### Crystals that contain cobalt and their density and maximum zone-centre phonon frequency without LO shift

Calculations with UPET at the PET-OMat-S level furnish the density and maximum zone-centre phonon frequency without LO shift of the 12 crystals that contain cobalt collected in the following table.

| crystal | density (g/cm³) | max. phonon at Γ, no LO shift (cm⁻¹) |
|---|---|---|
| Co3Ni2Si10 (C2/m) | 4.938 | 388 |
| Co2Ni3O5 (R-3m) | 6.463 | 536 |
| Co2RuMo3Si3 (P3m1) | 7.238 | 323 |
| CoNi5Si2Ge (Amm2) | 7.861 | 396 |
| Fe5Co2 (C2/m) | 8.226 | 301 |
| TiCo2Sn (Heusler) | 8.388 | 224 |
| MnFeCo2Ni4 (C2/m) | 8.656 | 300 |
| Mn2FeCo (Pmm2) | 8.970 | 279 |
| Co4Rh (R-3m) | 9.602 | 260 |
| CoNiMo2 (Pmmm) | 9.876 | 238 |
| CoNi2Cu4Pt (P4mm) | 10.899 | 262 |
| Co3Ir4Ru (P2) | 16.479 | 227 |

On the whole, crystals with a higher maximum zone-centre phonon frequency without LO shift have a lower density, though the tendency is not without exceptions. Compare CoNi2Cu4Pt with TiCo2Sn. With 262 cm⁻¹ against 224 cm⁻¹, CoNi2Cu4Pt has a higher maximum zone-centre phonon frequency without LO shift, yet its density of 10.899 g/cm³ is higher than the 8.388 g/cm³ of TiCo2Sn. Not all of these crystals need be obtainable in practice, and calculations of this sort cannot settle the matter. Some exist only on paper.